**Table of density of states near the Fermi level, lattice parameter a and formation energy for crystals of space group R-3m that contain tellurium**

This entry lists 9 crystals of space group R-3m that contain tellurium together with their density of states near the Fermi level, lattice parameter a and formation energy, which I obtained from LDA calculations in CP2K. I did not calculate the mean atomic mass. It comes from the chemical formula alone.

| crystal | mean atomic mass (u) | DOS within 0.2 eV of the Fermi level (states/eV per atom) | a (Å) | formation energy (eV/atom) |
|---|---|---|---|---|
| In2Bi2Te3 | 147.2 | 0.31 | 4.29 | −0.2217 |
| Cd4SnTe5 | 120.6 | 0.19 | 4.25 | −0.2769 |
| In2Te3 | 122.5 | 0.28 | 4.25 | −0.2850 |
| Ga2Bi2Te3 | 134.3 | 0.40 | 4.12 | −0.1396 |
| Sc2Bi2Te3 | 127.2 | 0.27 | 4.09 | −0.8785 |
| MgZnTe2 | 86.2 | 0.31 | 4.07 | −0.4406 |
| Ga2Te2Se | 94.7 | 0.42 | 3.93 | −0.2394 |
| Al2Te2Se | 77.6 | 0.28 | 3.84 | −0.4875 |
| Mo4Te3 | 109.5 | 0.76 | 3.27 | 0.4668 |

As a rule, a higher formation energy goes with a higher density of states near the Fermi level in this table. Compare Cd4SnTe5 with Al2Te2Se: the first has the higher formation energy (−0.2769 eV/atom against −0.4875 eV/atom) and still the lower density of states near the Fermi level (0.19 states/eV per atom against 0.28 states/eV per atom). Of all entries, Mo4Te3 comes out with the highest density of states near the Fermi level (0.76 states/eV per atom), while Cd4SnTe5 has the lowest (0.19 states/eV per atom).